Calculated volume per atom, shear modulus and formation energy for crystals that contain cobalt

Here you find 9 crystals that contain cobalt, each with its volume per atom, shear modulus and formation energy. These numbers come from PET-OMat-S calculations run in UPET 0.3.1.

| crystal | structure | volume per atom (Å³) | shear modulus (GPa) | formation energy (eV/atom) |
|---|---|---|---|---|
| Co4NiRh | Cm | 11.48 | 91 | 0.0197 |
| Co5Pd3N2 | I4/mmm | 11.54 | 74 | 0.0472 |
| TaAlCoNi | P4mm | 13.00 | 84 | −0.4170 |
| Nb3V3CoRh | R3 | 15.05 | 82 | −0.1414 |
| LaCoNiGe2 | I-4m2 | 17.48 | 49 | −0.6242 |
| MnCo2Sb | Heusler | 13.54 | 68 | −0.0917 |
| CoGe | NiAs type | 13.76 | 53 | −0.1680 |
| Cd4Co3 | C2/m | 17.12 | 24 | 0.2856 |
| CoNiP2 | Pmma | 12.21 | 72 | −0.4599 |

Of all crystals here, Cd4Co3 comes out with the lowest shear modulus, 24 GPa. At the other end is Co4NiRh, with 91 GPa. On the whole, a higher shear modulus tends to come with a smaller volume per atom. An exception: TaAlCoNi has a shear modulus of 84 GPa and Co5Pd3N2 one of 74 GPa, so the shear modulus of TaAlCoNi is higher. Even so, the volume per atom of TaAlCoNi (13.00 Å³) is larger than that of Co5Pd3N2 (11.54 Å³).